Crystals that contain mercury compared by volume per atom, maximum zone-centre phonon frequency without LO shift and Poisson's ratio

Below are the volume per atom, maximum zone-centre phonon frequency without LO shift and Poisson's ratio of 11 crystals that contain mercury. The values are results of LDA calculations carried out with Quantum ESPRESSO 7.5.

```
crystal       structure  volume per atom (Å³)  max. phonon at Γ, no LO shift (cm⁻¹)  Poisson's ratio
HgF2           fluorite                13.582                                   244             0.42
HgS         zinc blende                24.676                                   179             0.39
HgS            wurtzite                24.643                                   295             0.39
Hg2SeS             P3m1                26.286                                   254             0.39
MgHgO2             R-3m                12.760                                   691             0.38
ZnCd2HgS4         P-4m2                22.674                                   308             0.37
ZnHg2Te3          I-4m2                31.311                                   179             0.35
Cu2HgSiS4         I-42m                18.218                                   511             0.35
ZnCd2HgTe4        P-4m2                31.644                                   181             0.35
Cu2HgSiSe4        I-42m                21.379                                   408             0.35
BeHgS2              R3m                18.675                                   602             0.32
```

Separating the 3 crystals that contain zinc from the others gives mean maximum zone-centre phonon frequencies without LO shift of 223 cm⁻¹ and 398 cm⁻¹, respectively. A larger volume per atom usually goes together with a lower maximum zone-centre phonon frequency without LO shift in this table. One exception is ZnCd2HgS4. Its volume per atom is larger than that of HgF2 (22.674 Å³ against 13.582 Å³), but its maximum zone-centre phonon frequency without LO shift, 308 cm⁻¹, is higher than that of HgF2, 244 cm⁻¹.